Crystals that contain mercury: mean nearest-neighbour distance and maximum zone-centre phonon frequency without LO shift

The following table covers 14 crystals that contain mercury. The mean nearest-neighbour distance and maximum zone-centre phonon frequency without LO shift given there were calculated in the unnamed plane-wave code with rVV10.

```
crystal     structure  mean nearest-neighbour distance (Å)  max. phonon at Γ, no LO shift (cm⁻¹)
CdHgS2          P-6m2                                2.509                                268.48
MgZn2Hg3O6       P3m1                                2.062                                588.61
HgSnTeSe          R3m                                3.035                                116.08
HgPbS2           P3m1                                2.665                                254.89
HgSe           P3_221                                2.589                                199.06
HgSnS2             Pm                                2.826                                190.13
CdHg3O4            Pm                                2.094                                525.57
HgPbSe2          P3m1                                2.781                                160.92
HgH4C3I2N         P-1                                1.583                               3066.14
HgPb3O4        P4/mmm                                2.439                                362.67
BeHgS2          P-6m2                                2.204                                707.83
HgSnSe2         P-6m2                                2.730                                171.97
HgH4C3NF2         P-1                                1.439                               3131.52
HgGeS            P3m1                                2.826                                341.74
```

The mean nearest-neighbour distance is largest for HgSnTeSe and smallest for HgH4C3NF2, at 3.035 Å and 1.439 Å. Crystals with a higher maximum zone-centre phonon frequency without LO shift tend, on the whole, to have a smaller mean nearest-neighbour distance. For HgGeS and HgSe the tendency is reversed. The maximum zone-centre phonon frequency without LO shift is 341.74 cm⁻¹ for HgGeS and 199.06 cm⁻¹ for HgSe, while the mean nearest-neighbour distance is 2.826 Å and 2.589 Å, so that the mean nearest-neighbour distance of HgGeS is larger despite its higher maximum zone-centre phonon frequency without LO shift.

Whether each of these crystals can be made is not something these calculations reveal, and a number of them exist only on paper.